Maximum atomic spin moment and density of states near the Fermi level of films with (110) faces

Here we look at 6 films with (110) faces. Their maximum atomic spin moment and density of states near the Fermi level were calculated in the unnamed plane-wave code with r2SCAN, and the table below shows the results. All calculations start from structures that were relaxed with LDA in a previous step.

| crystal | crystal structure | film | max. spin moment of an atom (μB) | DOS within 0.2 eV of the Fermi level (states/eV per atom) |
|---|---|---|---|---|
| MnZnS2(110) | – | 7 Å, Mn at the surface | 4.225 | 0.117 |
| Mg2MnZn3S6(110) | – | 7 Å, Mg at the surface | 4.206 | 0.051 |
| MnZn3Sn2S6(110) | – | 7 Å, Sn at the surface | 4.083 | 0.104 |
| Fe3CoB2(110) | Fmm2 | 7.0 Å | 2.733 | 0.549 |
| Co2Ni2Pd(110) | I4mm | 7.1 Å | 2.160 | 0.873 |
| MnRhP4(110) | P2/m | 9.7 Å | 1.396 | 0.341 |

As for the maximum atomic spin moment, the two ends of the range are marked by MnZnS2(110) with 4.225 μB and by MnRhP4(110) with 1.396 μB. As a rule, though not without exceptions, the crystals whose density of states near the Fermi level is higher are those whose maximum atomic spin moment is smaller. Not every pair follows the trend. Compare MnZnS2(110) and Mg2MnZn3S6(110): the density of states near the Fermi level is 0.117 states/eV per atom for MnZnS2(110) and 0.051 states/eV per atom for Mg2MnZn3S6(110), while the maximum atomic spin moment is 4.225 μB and 4.206 μB, so here the maximum atomic spin moment is larger for the crystal whose density of states near the Fermi level is higher. Grouping the crystals gives the following means for the maximum atomic spin moment: 4.171 μB for the 3 that contain sulfur, and 2.096 μB for the remainder.